## Calculated band gaps of crystals that contain silver

Calculated values of band gaps follow for 10 crystals that contain silver. Method: vdW-DF3-opt2. Program: Quantum ESPRESSO. Before these calculations, each structure was relaxed using PBEsol. Mean atomic mass is not a calculated result. It follows from the formula.

| crystal | mean atomic mass (u) | band gap (eV) |
|---|---|---|
| GaAg2BTe4 (I-4) | 100.83 | 0.71 |
| AgBiTe2 (R-3m) | 143.01 | 0.00 |
| AgBiTe2 (P4/mmm) | 143.01 | 0.00 |
| AgBiTe2 (R3m) | 143.01 | 0.32 |
| GaAg2BTe2Se2 (C2) | 88.68 | 0.75 |
| GaAg2BSe4 (I-4) | 76.52 | 0.81 |
| GaAg2BTe3Se (P1) | 94.76 | 0.66 |
| AgAu2 (I4/mmm) | 167.27 | 0.00 |
| NbAg3Te3Se (R3m) | 109.79 | 0.93 |
| GaAg2BTeSe3 (P1) | 82.60 | 0.77 |

- The 5 crystals that contain selenium have a mean band gap of 0.78 eV. The others average 0.21 eV.
- As a rule, though with exceptions, a crystal with a higher mean atomic mass here has a smaller band gap.
- NbAg3Te3Se and GaAg2BTe2Se2 are an exception. The mean atomic mass of NbAg3Te3Se, 109.79 u, exceeds that of GaAg2BTe2Se2, 88.68 u, yet the band gap of NbAg3Te3Se is larger: 0.93 eV against 0.75 eV.